# Mean nearest-neighbour distance and elastic constant C13 for crystals that contain oxygen

The table lists 10 crystals that contain oxygen with their mean nearest-neighbour distance and elastic constant C13, calculated with PET-OMat-S in UPET.

```
crystal,mean nearest-neighbour distance (Å),C13 (GPa)
Mg4TiSiO8 (P3m1),1.8357,61
ScAlO3 (R3c),1.9277,92
Mn2AlAgO4 (I-42m),1.9375,96
VAl2BiO6 (R3),1.9546,79
LaHfTaO6 (P312),2.0687,89
La2MnAlO6 (P4/mmm),2.0705,130
La2VAlO6 (P4/mmm),2.0727,111
BaFe2SnO6 (P4/mmm),2.1109,104
FeCuSeO (P3m1),2.1151,58
Sr2MnOsO6 (P4/mmm),2.1237,77
```

The mean nearest-neighbour distance ranges from 1.8357 Å for Mg4TiSiO8 to 2.1237 Å for Sr2MnOsO6. The elastic constant C13 is of no clear help in judging the mean nearest-neighbour distance for these crystals.